Crystals that contain hafnium: formation energy and maximum atomic spin moment

Listed here are 9 crystals that contain hafnium and their formation energy and maximum atomic spin moment, each value calculated by VASP with PBE.

\begin{tabular}{lrr}
\hline
crystal & formation energy (eV/atom) & max. spin moment of an atom (μB) \\
\hline
Hf2V2Pd4Si7 (I4/mmm) & -0.50 & 0.3 \\
ZrHf4CoBi9 (P4/n) & -0.08 & 0.0 \\
EuHfTiPbO6 (F-43m) & -2.83 & 6.6 \\
Hf2Cr3Ru (P6\_3/mmc) & -0.23 & 0.0 \\
HfTaAl4Co6 (Pmm2) & -0.49 & 0.6 \\
Hf3VFe2Si6 (Immm) & -0.65 & 0.6 \\
ZrHf2Fe6Ni3 (R-3m) & -0.15 & 2.0 \\
HfV4Bi9 (P4/n) & 0.23 & 2.0 \\
Hf6Ga16Ni7 (Fm-3m) & -0.45 & 0.0 \\
\hline
\end{tabular}

The formation energy of HfV4Bi9, 0.23 eV/atom, is the highest in the table. That of EuHfTiPbO6, -2.83 eV/atom, is the lowest. Maximum atomic spin moment and formation energy are not clearly related here.